This log entry collects the net spin moment per atom outside the frozen 4f shells and formation energy of 11 crystals that contain cobalt, calculated at the PBE level in VASP 6.6.1. For reference, the mean atomic mass is read off the formula rather than calculated.

<table>
<tr><th>crystal</th><th>structure</th><th>net moment per atom, without frozen 4f (μB)</th><th>mean atomic mass (u)</th><th>formation energy (eV/atom)</th></tr>
<tr><td>LaHoMn2Co8</td><td>Immm</td><td>1.48</td><td>73.8</td><td>-0.040</td></tr>
<tr><td>La3PrCo8P8</td><td>P4/mmm</td><td>0.16</td><td>63.8</td><td>-1.007</td></tr>
<tr><td>PrCo9Si4</td><td>I4/mcm</td><td>0.35</td><td>56.0</td><td>-0.473</td></tr>
<tr><td>Nd2Co17B3</td><td>R-3m</td><td>0.98</td><td>60.1</td><td>-0.029</td></tr>
<tr><td>Dy3GaCoS7</td><td>P6_3</td><td>0.08</td><td>70.0</td><td>-1.757</td></tr>
<tr><td>NdCo9Si2</td><td>I4_1/amd</td><td>0.77</td><td>60.9</td><td>-0.284</td></tr>
<tr><td>Sm4Al3Co4Sn</td><td>P6_3mc</td><td>0.00</td><td>86.4</td><td>-0.317</td></tr>
<tr><td>ErCo9Si2</td><td>I4_1/amd</td><td>0.78</td><td>62.8</td><td>-0.321</td></tr>
<tr><td>TmGa3Co2</td><td>Cmcm</td><td>0.00</td><td>82.7</td><td>-0.443</td></tr>
<tr><td>NdHf2Co2Rh3</td><td>Pbam</td><td>0.00</td><td>116.0</td><td>-0.424</td></tr>
<tr><td>SmGa2Co8Ni</td><td>I4_1/amd</td><td>0.84</td><td>68.3</td><td>-0.141</td></tr>
</table>

Sm4Al3Co4Sn and ErCo9Si2 have nearly the same formation energy (-0.317 eV/atom and -0.321 eV/atom), but their net spin moment per atom outside the frozen 4f shells differs clearly: 0.00 μB against 0.78 μB. As a rule, though with exceptions, the net spin moment per atom outside the frozen 4f shells is larger in crystals whose formation energy is higher. An exception is Sm4Al3Co4Sn against PrCo9Si4. Its formation energy is higher (-0.317 eV/atom against -0.473 eV/atom), yet its net spin moment per atom outside the frozen 4f shells is smaller (0.00 μB against 0.35 μB).